Calculated distance to the site's neighbours and change in volume per atom of chlorine-doped crystals

The table lists the distance to the site's neighbours and change in volume per atom of 9 chlorine-doped crystals. All values were calculated with SevenNet-0+D3(BJ) in SevenNet.

```json
[
  {"crystal": "Bi2TeSe", "crystal structure": "P3m1", "defect": "Cl-doped, cell of 36 atoms", "mean distance to neighbours (Å)": 3.233, "change in volume (%)": -0.3},
  {"crystal": "GaIn3Te2Se2", "crystal structure": "P3m1", "defect": "Cl-doped, cell of 32 atoms", "mean distance to neighbours (Å)": 2.694, "change in volume (%)": 0.5},
  {"crystal": "ZrHfS4", "crystal structure": "P-3m1", "defect": "Cl-doped, cell of 36 atoms", "mean distance to neighbours (Å)": 2.642, "change in volume (%)": -0.3},
  {"crystal": "MgTe", "crystal structure": "wurtzite", "defect": "Cl-doped, cell of 36 atoms", "mean distance to neighbours (Å)": 2.554, "change in volume (%)": -1.9},
  {"crystal": "Zn2SeS", "crystal structure": "P3m1", "defect": "Cl-doped, cell of 32 atoms", "mean distance to neighbours (Å)": 2.547, "change in volume (%)": -0.1},
  {"crystal": "MoTeSe", "crystal structure": "P-6m2", "defect": "Cl-doped, cell of 24 atoms", "mean distance to neighbours (Å)": 2.546, "change in volume (%)": 0.7},
  {"crystal": "W4TeS7", "crystal structure": "P3m1", "defect": "Cl-doped, cell of 36 atoms", "mean distance to neighbours (Å)": 2.526, "change in volume (%)": 1.0},
  {"crystal": "WMoSe4", "crystal structure": "P-6m2", "defect": "Cl-doped, −1.6% biaxial strain in the (0001) plane, cell of 24 atoms", "mean distance to neighbours (Å)": 2.514, "change in volume (%)": 0.4},
  {"crystal": "Y4ZnP4O", "crystal structure": "P-43m", "defect": "Cl-doped, cell of 40 atoms", "mean distance to neighbours (Å)": 2.513, "change in volume (%)": 1.8}
]
```

Cl-doped Y4ZnP4O has the largest change in volume per atom in the table, 1.8 %. The smallest change in volume per atom belongs to Cl-doped MgTe, with -1.9 %. Crystals with a larger change in volume per atom mostly have a smaller distance to the site's neighbours. The trend has exceptions. One is Cl-doped GaIn3Te2Se2. Its change in volume per atom is 0.5 %, above the -1.9 % of Cl-doped MgTe. But its distance to the site's neighbours, 2.694 Å, is larger than the 2.554 Å of Cl-doped MgTe.